Calculated mean nearest-neighbour distance and maximum zone-centre phonon frequency without LO shift of crystals of space group P-4m2

This table gives calculated mean nearest-neighbour distance and maximum zone-centre phonon frequency without LO shift for 6 crystals of space group P-4m2. The calculations used PET-OMat-S and were run in UPET 0.3.1.

| crystal | mean nearest-neighbour distance (Å) | max. phonon at Γ, no LO shift (cm⁻¹) |
|---|---|---|
| AlPN2 | 1.92 | 586.4 |
| Ge3C | 2.18 | 528.8 |
| Nb4Pd3P8 | 2.51 | 346.9 |
| TaSiGe2 | 2.45 | 324.4 |
| Co2Ni3Ru3 | 2.55 | 242.5 |
| GaSbAs2 | 2.60 | 196.9 |

AlPN2 has the highest maximum zone-centre phonon frequency without LO shift in the table, at 586.4 cm⁻¹. GaSbAs2 has the lowest maximum zone-centre phonon frequency without LO shift, at 196.9 cm⁻¹. As a rule, a larger mean nearest-neighbour distance comes with a lower maximum zone-centre phonon frequency without LO shift here, with some exceptions. The tendency does not hold for Nb4Pd3P8 and TaSiGe2. With 2.51 Å, Nb4Pd3P8 has a larger mean nearest-neighbour distance than TaSiGe2 (2.45 Å), while its maximum zone-centre phonon frequency without LO shift, 346.9 cm⁻¹, is higher than that of TaSiGe2 (324.4 cm⁻¹).